Numerical experiment: band gap and mean nearest-neighbour distance of crystals of space group P-43m

PBEsol calculations in Quantum ESPRESSO supplied the band gap and mean nearest-neighbour distance of the 11 crystals of space group P-43m in the following table.

| crystal | band gap (eV) | mean nearest-neighbour distance (Å) |
|---|---|---|
| Na5Li3Te4 | 2.29 | 3.01 |
| Ti4Pd3PtGe4 | 0.67 | 2.55 |
| TaAg3Se4 | 1.45 | 2.52 |
| Mg3Pd3P4 | 0.00 | 2.45 |
| Cu4I3Cl | 0.88 | 2.43 |
| La3ZnO4 | 0.00 | 2.39 |
| Zn4SeS3 | 1.79 | 2.34 |
| Cu4OsN4 | 0.00 | 1.95 |
| ScAl3N4 | 3.18 | 1.93 |
| SiGe3C4 | 1.65 | 1.93 |
| Cu4SeO | 1.14 | 1.89 |

Between mean nearest-neighbour distance and band gap the table reveals no consistent trend. The mean nearest-neighbour distance hardly separates Cu4OsN4 (1.95 Å) from SiGe3C4 (1.93 Å), yet the band gap does, at 0.00 eV and 1.65 eV. No crystal in the table exceeds Na5Li3Te4 in mean nearest-neighbour distance (3.01 Å), and none falls below Cu4SeO (1.89 Å).